### Calculated minimum direct gaps for crystals of space group Fm-3m

The table lists minimum direct gaps for 11 crystals of space group Fm-3m, calculated with WC in Quantum ESPRESSO 7.5. The crystal structures had been relaxed with r2SCAN before these calculations. The mean atomic mass follows directly from the formula and is not a calculated value.

```
crystal    mean atomic mass (u)  minimum direct gap (eV)
Ba2MgMoO6                  49.1                    2.191
Ba2LiReO6                  56.4                    2.038
Sr2LiReO6                  46.4                    1.893
Ba2ZrGeO6                  53.5                    3.863
Ca2LiReO6                  36.9                    1.788
KLaHf2O6                   63.1                    2.929
Cs2TeCl6                   67.3                    2.818
Ba2ZrHfO6                  64.0                    3.337
Ca2TaBiO6                  56.6                    1.853
LiRePb2O6                  70.4                    1.513
Ba2ZrSnO6                  58.1                    4.114
```

Of all entries, Ba2ZrSnO6 has the largest minimum direct gap at 4.114 eV, while LiRePb2O6 has the smallest at 1.513 eV. No clear link between the mean atomic mass and the minimum direct gap is visible here. Averaged over the 3 crystals that contain zirconium, the minimum direct gap is 3.771 eV, against 2.128 eV for the remaining ones.